The table lists longitudinal speed of sound, transverse speed of sound, elastic constant C13 and Poisson's ratio for 16 crystals of space group P4/mmm that contain carbon. All values were calculated with PET-OMAD-S in UPET.

```
crystal  longitudinal speed of sound (km/s)  transverse speed of sound (km/s)  C13 (GPa)  Poisson's ratio
Ti4CN3                                9.645                             5.681     116.51            0.234
TiAlC2                                9.362                             4.462     166.38            0.353
TiNbC2                                8.479                             4.944     106.15            0.242
ZrTiC2                                8.381                             4.944      87.57            0.233
TiMoC2                                8.308                             4.673     128.50            0.269
ZrAlC2                                8.079                             4.524     103.37            0.272
HfTiCN                                7.076                             4.250      94.57            0.218
Nb2SiC                                6.943                             3.644      94.65            0.310
ZrHfCN                                6.645                             3.968      90.96            0.223
ZrHfC2                                6.565                             3.884      85.54            0.231
HfAlC2                                6.505                             3.594     111.07            0.280
ZrTaCN                                6.476                             3.590     109.72            0.278
TiTa3C4                               6.467                             3.676     121.43            0.261
Hf2CN                                 5.931                             3.561      93.17            0.218
HfWC2                                 5.843                             3.224     133.86            0.281
W2SiC                                 5.084                             2.115     139.28            0.395
```

TiAlC2 has the highest elastic constant C13 in the table, 166.38 GPa. ZrHfC2 has the lowest elastic constant C13, 85.54 GPa. Elastic constant C13 and Poisson's ratio go together, as a rule. A higher elastic constant C13 mostly comes with a higher Poisson's ratio.

One exception is TiTa3C4. Its elastic constant C13 is higher than that of Nb2SiC, 121.43 GPa against 94.65 GPa. Yet its Poisson's ratio is lower, 0.261 against 0.310. Nb2SiC and Hf2CN match in elastic constant C13 (94.65 GPa, 93.17 GPa) but not in Poisson's ratio (0.310, 0.218). The mean elastic constant C13 is 95.43 GPa for the 5 crystals that contain zirconium, and 118.69 GPa for the rest.